The table lists density and volume per atom for 14 crystals of space group Pm. All values were calculated with PBE+D3(BJ) in GPAW 26.7.0.

| crystal | density (g/cm³) | volume per atom (Å³) |
|---|---|---|
| W4Se5S3 | 8.99 | 18.868 |
| TaWMo2Te8 | 8.98 | 24.303 |
| W3SnTe3Se5 | 8.66 | 23.138 |
| NbWMo2Te8 | 8.50 | 24.243 |
| Re2SeS3 | 8.47 | 17.901 |
| VWMo2Te8 | 8.46 | 23.686 |
| HfPtSe3S | 8.32 | 21.369 |
| Re3MoSe3S5 | 8.12 | 17.916 |
| Au2PH2Cl | 7.01 | 18.266 |
| Mo4Te3S5 | 6.49 | 19.767 |
| InSb3Te3Se3 | 6.44 | 28.345 |
| Nb3MoSe3S5 | 5.56 | 19.199 |
| AlGaIn2Te2Se2 | 5.21 | 29.482 |
| ScVAs2Cl2 | 4.13 | 21.217 |

In this set, the density does not follow the volume per atom in any clear way. The density is the ratio of mean atomic mass to volume per atom. Taking mass in u and volume in Å³, the result times 1.6605 is in g/cm³. A mean volume per atom of 24.709 Å³ holds for the 7 crystals that contain tellurium. The remaining ones average 19.248 Å³. The series VWMo2Te8 23.686 Å³, NbWMo2Te8 24.243 Å³, TaWMo2Te8 24.303 Å³ changes one element, moving down its group. The volume per atom increases every time.